### Shear modulus and transverse speed of sound in a set of crystals that contain lanthanum

All values in the table are calculated results: the shear modulus and transverse speed of sound of 13 crystals that contain lanthanum, obtained with PET-OMAD-S in UPET.

\begin{tabular}{lrrr}
\hline
crystal & structure & shear modulus (GPa) & transverse speed of sound (km/s) \\
\hline
LaAg2 & cubic Laves & 14 & 1.277 \\
La3PbS4 & Pm-3m & 27 & 2.066 \\
La2PSe & P4/mmm & 22 & 1.943 \\
LaAgPb5 & P4/mmm & 7 & 0.801 \\
LaInGe & P6\_3/mmc & 27 & 1.955 \\
LaSiGe & P6\_3/mmc & 30 & 2.240 \\
La4SeSO4 & C2/m & 39 & 2.522 \\
La4P3Se & Pm-3m & 21 & 1.944 \\
La2WO6 & Ccce & 21 & 1.802 \\
LaY3S4 & Pm-3m & 35 & 2.617 \\
LaRu2P2 & I4/mmm & 65 & 2.873 \\
LaAg & CsCl type & 9 & 1.067 \\
LiLaGe & P6\_3mc & 30 & 2.366 \\
\hline
\end{tabular}

When we compare the transverse speed of sound with the shear modulus, we see that a higher transverse speed of sound usually comes with a higher shear modulus. La4P3Se and La2PSe depart from this pattern. The transverse speed of sound is higher for La4P3Se (1.944 km/s) than for La2PSe (1.943 km/s), yet the shear modulus of La4P3Se, at 21 GPa, is lower than the 22 GPa found for La2PSe. On average, the shear modulus is 10 GPa for the 3 crystals that contain silver and 32 GPa for the rest. LaRu2P2 comes out with the highest shear modulus in the table, 65 GPa, while LaAgPb5 has the lowest, 7 GPa.